Table of cohesive energies for crystals of two elements

Listed are 7 crystals of two elements and their cohesive energies. The calculations used PBEsol and were carried out in the unnamed plane-wave code. Unlike the other columns, the mean atomic mass needs no calculation. The formula fixes it.

```
crystal  structure  mean atomic mass (u)  cohesive energy (eV/atom)
BN             R3m                 12.41                       7.38
ZrAu2       I4/mmm                161.72                       5.39
AlB2     AlB2 type                 16.20                       5.79
WB            Cmcm                 97.33                       8.34
PbTe          Pnma                167.40                       3.41
BiTe         Fm-3m                168.29                       2.94
BaF2          Pnma                 58.44                       5.49
```

The cohesive energy is highest for WB, at 8.34 eV/atom, and lowest for BiTe, at 2.94 eV/atom. There is a broad trend in the table. A higher cohesive energy tends to go with a lower mean atomic mass, though not in every case. Not every crystal fits. WB has the higher cohesive energy (8.34 eV/atom, against 5.79 eV/atom for AlB2) but the higher mean atomic mass (97.33 u, against 16.20 u). Compare ZrAu2 and BaF2. Their cohesive energies nearly match at 5.39 eV/atom and 5.49 eV/atom, while their mean atomic masses are 161.72 u and 58.44 u.